Scope: 12 elemental crystals. Quantities: elastic constant C44, elastic constant C33, elastic constant C13 and elastic constant C11. All were calculated with PBEsol in the unnamed plane-wave code.

| crystal | structure | C44 (GPa) | C33 (GPa) | C13 (GPa) | C11 (GPa) |
|---|---|---|---|---|---|
| C | P6_3/mmc | 463.1 | 1334.2 | 18.2 | 1216.80 |
| C | I4/mmm | 453.4 | 1219.5 | 68.0 | 951.38 |
| Co | hcp | 112.0 | 468.7 | 130.1 | 417.79 |
| Si | R-3 | 61.8 | 144.0 | 44.4 | 178.06 |
| Ag | P6_3/mmc | 30.2 | 194.3 | 82.5 | 169.11 |
| Al | I4/mmm | 38.5 | 111.7 | 62.3 | 133.94 |
| Ge | R-3 | 45.3 | 106.0 | 34.1 | 131.03 |
| Y | P6_3/mmc | 23.8 | 88.4 | 19.6 | 77.98 |
| Gd | hcp | 22.5 | 76.1 | 17.7 | 67.32 |
| Mg | hcp | 19.0 | 69.8 | 21.4 | 64.60 |
| Mg | I4/mmm | 31.1 | 48.7 | 34.7 | 31.04 |
| S | P3_121 | 7.7 | 119.2 | 7.5 | 7.05 |

The trend is positive. Crystals whose elastic constant C11 is higher usually show a higher elastic constant C44. Ag and Ge go against this. Ag has the higher elastic constant C11 (169.11 GPa against 131.03 GPa), yet its elastic constant C44 is lower: 30.2 GPa against 45.3 GPa. C (P6_3/mmc) has the highest elastic constant C11 in the table, at 1216.80 GPa. S has the lowest, at 7.05 GPa.